### The densities of crystals of two elements

For 7 crystals of two elements, the densities were calculated with MACE-MPA-0 using MACE 0.3.16, and the results are collected in the following table. The column for mean atomic mass comes from the chemical formula alone and not from the calculations.

```
crystal           density (g/cm³)  mean atomic mass (u)
CrN (NiAs type)               6.7                 33.00
Ru3Mo2 (P3m1)                11.2                 99.02
Zr3V (Fm-3m)                  6.5                 81.15
Ge2Sn (P3m1)                  5.4                 87.99
Y2O3 (P6/mmm)                 3.9                 45.16
HfOs2 (P6_3/mmc)             18.4                186.32
Pt3Si2 (Cmcm)                14.0                128.28
```

In this set, HfOs2 stands at the top in density, with 18.4 g/cm³, and Y2O3 at the bottom, with 3.9 g/cm³. In general, the mean atomic mass is higher where the density is higher, with some exceptions. A case that does not fit is that of CrN and Ge2Sn. The density is 6.7 g/cm³ for CrN and 5.4 g/cm³ for Ge2Sn, and the mean atomic mass is 33.00 u and 87.99 u, so the crystal with the higher density here has the lower mean atomic mass. The atoms of Ge2Sn occupy more room than those of CrN, at 27.0 Å³ against 8.2 Å³ per atom. This is why Ge2Sn is less dense even though its atoms are heavier.